Point defects in crystals that contain molybdenum: density of states near the Fermi level and change in volume per atom

Here is a table of 7 point defects in crystals that contain molybdenum with their density of states near the Fermi level and change in volume per atom, all calculated with PBE in VASP.

```
crystal     crystal structure                      defect  DOS within 0.4 eV of the Fermi level (states/eV per atom)  change in volume (%)
Mo                        bcc  Ru-doped, cell of 32 atoms                                                       0.73                  -0.4
KAgMo2C2                P-6m2  Cu-doped, cell of 24 atoms                                                       0.66                  -1.3
NbMo2                    Fmmm                    12.5% Ta                                                       0.58                   0.1
TiNb3Mo2C3               P3m1                     8.33% N                                                       0.54                  -0.1
WMoN2                    Pmm2  Nb-doped, cell of 32 atoms                                                       0.53                   0.3
W5Mo2                  I4/mmm                      25% Nb                                                       0.48                   0.9
Al10WMo                  P312                    3.33% Pb                                                       0.21                   2.3
```

If you compare densities of states near the Fermi level and changes in volume per atom, the crystals with the higher densities of states near the Fermi level mostly have the smaller changes in volume per atom. The trend does not hold everywhere. Ru-doped Mo has a higher density of states near the Fermi level than Cu-doped KAgMo2C2 (0.73 states/eV per atom vs. 0.66 states/eV per atom), and still its change in volume per atom (-0.4 %) is larger than that of Cu-doped KAgMo2C2 (-1.3 %).